Here the calculated band gaps are shown for 12 crystals that contain bromine. The values come from SCAN calculations carried out in VASP. Before these calculations, the structures had been relaxed with a different method, r2SCAN. The mean atomic mass is taken from the formula of each crystal and does not come from the calculations.

| crystal | structure | band gap (eV) | mean atomic mass (u) |
|---|---|---|---|
| Ag2SeBr6 | Fm-3m | 1.35 | 86.0 |
| Cs2SeBr6 | Fm-3m | 2.09 | 91.6 |
| CsRbPdBr6 | F-43m | 0.84 | 89.4 |
| Cs2PtBr6 | Fm-3m | 1.66 | 104.5 |
| Rb2SeBr6 | Fm-3m | 1.95 | 81.0 |
| CaBr2 | rutile | 5.00 | 66.6 |
| ScP2S4Br | P4/mmm | 0.00 | 39.4 |
| K2SeBr6 | Fm-3m | 1.87 | 70.7 |
| Cs2SnBr6 | Fm-3m | 1.78 | 96.0 |
| Cs4CdPb3Br12 | Im-3m | 1.93 | 111.2 |
| CsAuBr3 | I4/mmm | 0.72 | 113.9 |
| Rb2PdBr6 | Fm-3m | 0.75 | 84.1 |

- At 5.00 eV, the band gap of CaBr2 is the largest in this set, while ScP2S4Br has the smallest band gap, 0.00 eV.
- For these crystals, the mean atomic mass does not follow the band gap in any clear way.
- Although Rb2SeBr6 and Cs4CdPb3Br12 are close in band gap (1.95 eV and 1.93 eV), their mean atomic mass is clearly not the same, at 81.0 u for Rb2SeBr6 and 111.2 u for Cs4CdPb3Br12.
- The series K2SeBr6 1.87 eV, Rb2SeBr6 1.95 eV, Cs2SeBr6 2.09 eV differs only in one element, taken further down the same group each time. Along it, the band gap increases at every step.